### Films that contain lithium: computed surface energy and electron affinity

Using GPAW with PBE, the surface energy and electron affinity were calculated for 20 films that contain lithium, and the table below gives the values.

```
crystal           crystal structure    film  surface energy (J/m²)  electron affinity (eV)
LiTaO3(11-20)                   R3c   7.8 Å                  1.361                   4.080
LiScS2(11-20)                  R-3m   5.5 Å                  0.966                   3.847
CaLiAs(10-10)                 P-62m   6.2 Å                  0.927                   2.560
Li3Bi(10-10)               P6_3/mmc   8.3 Å                  0.864                   3.517
LiMgP(10-10)                  P-62m  11.3 Å                  0.852                   3.124
LiZnSb(10-10)                P6_3mc  15.5 Å                  0.792                   3.822
LiH(110)                  rock salt  11.4 Å                  0.783                   1.186
LiCrSeS(11-20)                  R3m   7.2 Å                  0.746                   4.561
Li3LaSbP(11-20)                P3m1   8.9 Å                  0.681                   2.976
LiBeAs(100)                  P4/nmm   5.6 Å                  0.654                   3.749
Ca4LiGaAs4(010)                  Cm   4.2 Å                  0.647                   3.431
Li3Sb(110)                    Fm-3m  13.9 Å                  0.529                   2.821
Li3PS4(100)                   I-42m  14.0 Å                  0.435                   3.797
LiInTe2(110)                  I-42d  11.5 Å                  0.278                   3.957
Na3Li3Sb2(11-20)               P3m1   5.1 Å                  0.254                   2.021
LiAg3Cl4(100)                  C2/m   6.4 Å                  0.220                   3.852
KLi2PS4(100)                  I-42m   6.5 Å                  0.212                   2.906
LiGaTe2(11-20)                  R3m  19.8 Å                  0.125                   4.787
LiAlS2(11-20)                   R3m   3.8 Å                  0.111                   2.914
LiBiI4(110)                    Imma   9.4 Å                  0.092                   4.391
```

Among these crystals, the largest electron affinity belongs to LiGaTe2(11-20) (4.787 eV) and the smallest electron affinity to LiH(110) (1.186 eV). Judging from these values, electron affinity and surface energy are not related in any evident manner. For LiScS2(11-20), the electron affinity is 3.847 eV and the surface energy is 0.966 J/m². For LiAg3Cl4(100), the electron affinity is nearly the same at 3.852 eV, while the surface energy is clearly different at 0.220 J/m².